### Results: net spin moment per atom and volume per atom of crystals of three elements

The table below lists the net spin moment per atom and volume per atom of 7 crystals of three elements, all calculated with LDA in VASP 6.6.1.

| crystal | structure | net moment per atom (μB) | volume per atom (Å³) |
|---|---|---|---|
| ZrGa6Fe6 | Immm | 0.716 | 12.8 |
| EuTiO3 | I4/mcm | 1.353 | 11.2 |
| Mn3GaN | Pm-3m | 0.498 | 10.1 |
| CrMoN2 | P-6m2 | 0.207 | 8.8 |
| LaGdO3 | P3m1 | 1.400 | 14.5 |
| MnAlFe2 | Heusler | 0.306 | 10.6 |
| Co7Si2Ge2 | P3m1 | 0.061 | 11.1 |

Of all the entries, LaGdO3 comes out with the largest volume per atom (14.5 Å³) and CrMoN2 with the smallest volume per atom (8.8 Å³). Crystals with a larger volume per atom mostly show a larger net spin moment per atom as well, with some exceptions. Comparing Co7Si2Ge2 and Mn3GaN shows an exception. The volume per atom is larger for Co7Si2Ge2 (11.1 Å³) than for Mn3GaN (10.1 Å³). The net spin moment per atom, however, is smaller for Co7Si2Ge2 (0.061 μB) than for Mn3GaN (0.498 μB). EuTiO3 and Co7Si2Ge2 have almost the same volume per atom (11.2 Å³ and 11.1 Å³), but their net spin moment per atom differs clearly: 1.353 μB against 0.061 μB.